**Calculated minimum direct gaps for crystals of space group R-3c**

The table lists the minimum direct gaps of 7 crystals of space group R-3c, calculated with PBE+D3(BJ) in VASP. Prior to these calculations, the structures were relaxed with PBE. The column for mean atomic mass followed from the composition alone and did not depend on the calculations.

```
crystal	minimum direct gap (eV)	mean atomic mass (u)
In2S3	0.50	65.2
Ga2S3	0.45	47.1
LaAlO3	4.09	42.8
Ga2O3	2.60	37.5
AlCl3	3.18	33.3
Al2S3	2.71	30.0
AlF3	7.53	21.0
```

The mean atomic mass tended to fall as the minimum direct gap rose. One deviation concerned LaAlO3 and Al2S3. Although LaAlO3 had the larger minimum direct gap, with 4.09 eV against 2.71 eV, its mean atomic mass (42.8 u) was higher than that of Al2S3 (30.0 u). Replacing one element by the next member of its group did not change the minimum direct gap in a single direction: Al2S3 2.71 eV, Ga2S3 0.45 eV, In2S3 0.50 eV. Averaged over the 4 crystals that contain aluminium, the minimum direct gap was 4.38 eV. The remaining crystals averaged 1.18 eV.